### Crystals of space group P-4m2: calculated volume per atom, maximum zone-centre phonon frequency without LO shift and density

The values in the table below are the volume per atom, maximum zone-centre phonon frequency without LO shift and density of 6 crystals of space group P-4m2, calculated with r2SCAN+D4 using VASP.

```json
[
  {"crystal": "GaAlAs2", "volume per atom (Å³)": 22.56, "max. phonon at Γ, no LO shift (cm⁻¹)": 378.30, "density (g/cm³)": 4.536},
  {"crystal": "Ga2AsP", "volume per atom (Å³)": 21.21, "max. phonon at Γ, no LO shift (cm⁻¹)": 357.47, "density (g/cm³)": 4.801},
  {"crystal": "GaAlSb2", "volume per atom (Å³)": 28.90, "max. phonon at Γ, no LO shift (cm⁻¹)": 333.72, "density (g/cm³)": 4.887},
  {"crystal": "In2AsP", "volume per atom (Å³)": 26.80, "max. phonon at Γ, no LO shift (cm⁻¹)": 301.53, "density (g/cm³)": 5.198},
  {"crystal": "GaInAs2", "volume per atom (Å³)": 25.25, "max. phonon at Γ, no LO shift (cm⁻¹)": 257.87, "density (g/cm³)": 5.498},
  {"crystal": "GaInSb2", "volume per atom (Å³)": 31.58, "max. phonon at Γ, no LO shift (cm⁻¹)": 205.65, "density (g/cm³)": 5.627}
]
```

The order by maximum zone-centre phonon frequency without LO shift is the exact reverse of the order by density for every crystal in the table.